The distance to the site's neighbours and change in volume per atom of the 7 bismuth-doped crystals that contain oxygen in the following table are calculated values, obtained with SevenNet-l3i5 as implemented in SevenNet.

```
crystal	crystal structure	defect	mean distance to neighbours (Å)	change in volume (%)
SiO2	P4_2/mnm	Bi-doped, cell of 24 atoms	2.107	10.32
BaSrZrTiO6	F-43m	Bi-doped, cell of 40 atoms	2.205	3.27
SnO2	P4_2/mnm	Bi-doped, cell of 24 atoms	2.200	3.05
Ba3In2SeO5	P4/mmm	Bi-doped, cell of 44 atoms	3.985	2.15
CdSnO3	Pnma	Bi-doped, cell of 40 atoms	2.226	2.09
ZnBeO2	P3m1	Bi-doped, cell of 48 atoms	2.258	1.91
Ta2VO6	P4_2/mnm	Bi-doped, cell of 36 atoms	2.290	1.45
```

- Of all the crystals in the table, Bi-doped Ba3In2SeO5 shows the largest distance to the site's neighbours (3.985 Å) and Bi-doped SiO2 the smallest (2.107 Å).
- The change in volume per atom and the distance to the site's neighbours tend to move in opposite directions: where the change in volume per atom is larger, the distance to the site's neighbours is mostly smaller.
- Bi-doped Ba3In2SeO5 and Bi-doped ZnBeO2 go against this: Bi-doped Ba3In2SeO5 has the larger change in volume per atom of the two (2.15 % against 1.91 %), yet its distance to the site's neighbours is larger (3.985 Å against 2.258 Å).